The table lists the effective electron mass, mean nearest-neighbour distance and effective hole mass of 6 crystals of space group R3m, as calculated with rev-vdW-DF2 in Quantum ESPRESSO.

```json
[
  {"crystal": "MgPbS2", "electron mass (mₑ)": 0.547, "mean nearest-neighbour distance (Å)": 2.5508, "hole mass (mₑ)": 0.7},
  {"crystal": "Ge2TeS", "electron mass (mₑ)": 0.340, "mean nearest-neighbour distance (Å)": 2.6963, "hole mass (mₑ)": 0.2},
  {"crystal": "GeBi2Se4", "electron mass (mₑ)": 0.312, "mean nearest-neighbour distance (Å)": 2.8384, "hole mass (mₑ)": 0.4},
  {"crystal": "GeBi2Te2Se2", "electron mass (mₑ)": 0.145, "mean nearest-neighbour distance (Å)": 2.9312, "hole mass (mₑ)": 0.2},
  {"crystal": "ScGeBiTe4", "electron mass (mₑ)": 0.470, "mean nearest-neighbour distance (Å)": 2.9510, "hole mass (mₑ)": 0.2},
  {"crystal": "GeBiSbTe4", "electron mass (mₑ)": 0.093, "mean nearest-neighbour distance (Å)": 3.0279, "hole mass (mₑ)": 0.1}
]
```

In general, the mean nearest-neighbour distance is smaller where the effective hole mass is larger. An exception is found for GeBi2Se4 and Ge2TeS: the effective hole mass of GeBi2Se4 is larger (0.4 mₑ against 0.2 mₑ), yet its mean nearest-neighbour distance is larger (2.8384 Å against 2.6963 Å). The mean nearest-neighbour distance of GeBiSbTe4, 3.0279 Å, is the largest value in the table. At the other end, 2.5508 Å is obtained for MgPbS2. Calculations like these leave open whether all listed crystals can be made, since some of them exist only on paper.